Calculated change in volume per atom, distance to the site's neighbours and maximum gap near the Fermi level of point defects in crystals that contain indium

Each row holds one of 8 point defects in crystals that contain indium. The columns give the change in volume per atom, distance to the site's neighbours and maximum gap near the Fermi level, calculated with PBEsol in VASP.

| crystal | crystal structure | defect | change in volume (%) | mean distance to neighbours (Å) | max. gap near the Fermi level (eV) |
|---|---|---|---|---|---|
| Y3Sc2InN6 | Pmm2 | 16.7% O | -1.1 | 2.36 | 0.6 |
| YSc2InN4 | P2/m | 25% O | -0.7 | 2.35 | 1.0 |
| GaIn3AsP3 | Pmm2 | 8.33% Cd | -0.3 | 2.54 | 0.4 |
| Ga2InAsP2 | P3m1 | 12.5% Si | 0.5 | 2.44 | 0.7 |
| Sc2Al3InN6 | P31m | C-doped, cell of 36 atoms | 0.9 | 2.08 | 2.1 |
| In2B3N5 | Imm2 | 20% C | 1.4 | 1.75 | 1.0 |
| Al3InN4 | P-43m | P-doped, cell of 32 atoms | 4.1 | 2.27 | 1.4 |
| Sc2AlIn3N6 | P3m1 | 16.7% Hg | 5.3 | 2.83 | 0.6 |

The largest maximum gap near the Fermi level in the table belongs to C-doped Sc2Al3InN6, at 2.1 eV. The smallest belongs to GaIn3AsP3 with 8.33% Cd, at 0.4 eV. The distance to the site's neighbours mostly falls as the maximum gap near the Fermi level rises. Crystals with a larger maximum gap near the Fermi level usually show a smaller distance to the site's neighbours. P-doped Al3InN4 and In2B3N5 with 20% C form an exception. The maximum gap near the Fermi level of P-doped Al3InN4 is 1.4 eV, against 1.0 eV for In2B3N5 with 20% C. The distance to the site's neighbours of P-doped Al3InN4 is 2.27 Å, which is larger than the 1.75 Å of In2B3N5 with 20% C. The 3 crystals that contain aluminium have a mean maximum gap near the Fermi level of 1.4 eV. The other crystals have a mean of 0.7 eV.